For 18 crystals that contain zirconium, we calculated the bulk modulus and elastic constant C33 with EAM in LAMMPS 22 Jul 2025, and the results are collected below. No calculation is needed for the mean atomic mass, which is fixed by the chemical formula.

```
crystal      structure  mean atomic mass (u)  bulk modulus (GPa)  C33 (GPa)
ZrPt8           I4/mmm                183.54                 205      235.6
Zr2FePd3          R-3m                 92.93                 202      267.5
ZrTiTa12           R-3                165.04                 177      287.4
Zr2FeAu3          R-3m                138.20                 171      201.7
Zr2Co3Ni          R-3m                 69.66                 160      259.4
Zr2Ta3            R-3m                145.06                 156      236.1
Zr2FeCu3          R-3m                 71.49                 147      238.3
ZrCu2Pd         P4/mmm                 81.18                 141      151.4
ZrTaCu2           P4mm                 99.82                 134      161.0
Zr3Al3NiCu2      P-62m                 60.04                 119      145.6
ZrTiCu2         P4/mmm                 66.55                 119      149.6
ZrTiCu2           P4mm                 66.55                 119      145.3
Zr4CoAu           I422                103.47                 118      157.7
ZrTa              R-3m                136.09                 111      182.4
Zr2Ti3            R-3m                 65.21                 106      199.2
MgZr2Ti         P4/mmm                 63.66                 102      124.6
ZrAg5           P4/mmm                105.10                  99      119.5
Zr2TiAl         P4/mmm                 64.32                  87       86.4
```

Crystals with a higher elastic constant C33 mostly show a higher bulk modulus as well, with some exceptions. Comparing Zr2Ti3 and ZrCu2Pd shows an exception. The elastic constant C33 is higher for Zr2Ti3 (199.2 GPa) than for ZrCu2Pd (151.4 GPa). The bulk modulus, however, is lower for Zr2Ti3 (106 GPa) than for ZrCu2Pd (141 GPa). The 3 crystals that contain iron have a mean elastic constant C33 of 235.8 GPa, compared with 176.1 GPa for the rest.